**Computed band gaps of crystals that contain selenium**

Listed: 9 crystals that contain selenium, with their band gaps from r2SCAN+rVV10 calculations in VASP. No calculation is needed for the mean atomic mass, which follows from the formula.

| crystal | mean atomic mass (u) | band gap (eV) |
|---|---|---|
| Be2TeSe4 (I4/mmm) | 65.93 | 0.0 |
| In3Se (Cu3Au type) | 105.86 | 0.0 |
| In2Se3 (P-3m1) | 93.31 | 0.3 |
| Zr2Se3S (Pm) | 75.24 | 0.7 |
| InSe (P6_3/mmc) | 96.90 | 0.8 |
| ZnSe2 (Pa-3) | 74.44 | 1.1 |
| ZnSe (zinc blende) | 72.18 | 1.9 |
| MgSe2 (Pa-3) | 60.75 | 2.1 |
| MgSe (rock salt) | 51.64 | 2.4 |

- The band gap tends to be smaller where the mean atomic mass is higher.
- InSe and Be2TeSe4 go against this. InSe has the higher mean atomic mass (96.90 u against 65.93 u), yet its band gap is larger: 0.8 eV against 0.0 eV.
- Mean band gap: 0.4 eV for the 3 crystals that contain indium, 1.4 eV for the rest.